## Computed values of formation energy, mean nearest-neighbour distance and density for crystals of space group Cm

The following table contains formation energy, mean nearest-neighbour distance and density for 14 crystals of space group Cm. The values were calculated with VASP at the PBE level. The mean atomic mass given in the table is derived from the formula, not from the calculations.

\begin{tabular}{lrrrr}
\hline
crystal & formation energy (eV/atom) & mean atomic mass (u) & mean nearest-neighbour distance (Å) & density (g/cm³) \\
\hline
ScGaInN3 & -0.6464 & 45.25 & 2.032 & 5.352 \\
ScAl3In4N8 & -0.6112 & 43.58 & 2.001 & 5.293 \\
MgCdSn3Se5 & -0.5772 & 88.77 & 2.861 & 5.697 \\
Al2GaIn2N5 & -0.5690 & 42.34 & 1.969 & 5.487 \\
Sc3CoBC3 & -0.4784 & 30.08 & 1.882 & 4.320 \\
Al2Ga5InAs8 & -0.3475 & 69.80 & 2.494 & 4.750 \\
W2MoSi5Ge & -0.3068 & 75.19 & 2.610 & 8.956 \\
B4AsN3 & -0.3054 & 20.02 & 1.641 & 4.274 \\
W2Si3Ge & -0.2140 & 87.43 & 2.620 & 10.289 \\
SrHfSb6 & -0.1813 & 124.58 & 2.981 & 7.112 \\
AlGa3Bi2As2 & -0.1369 & 100.49 & 2.568 & 5.912 \\
InAlSb2 & 0.0437 & 96.33 & 2.860 & 6.145 \\
Al8Si2GeC3 & 0.1313 & 27.19 & 2.160 & 2.811 \\
Si3GeSnC & 0.3807 & 47.93 & 2.144 & 4.123 \\
\hline
\end{tabular}

Crystals with a higher mean atomic mass tend to have a larger mean nearest-neighbour distance as well. This tendency is not followed by ScAl3In4N8 and Al8Si2GeC3. Although ScAl3In4N8 has the higher mean atomic mass (43.58 u against 27.19 u), its mean nearest-neighbour distance is smaller (2.001 Å against 2.160 Å). The mean nearest-neighbour distance ranges from 1.641 Å for B4AsN3 to 2.981 Å for SrHfSb6.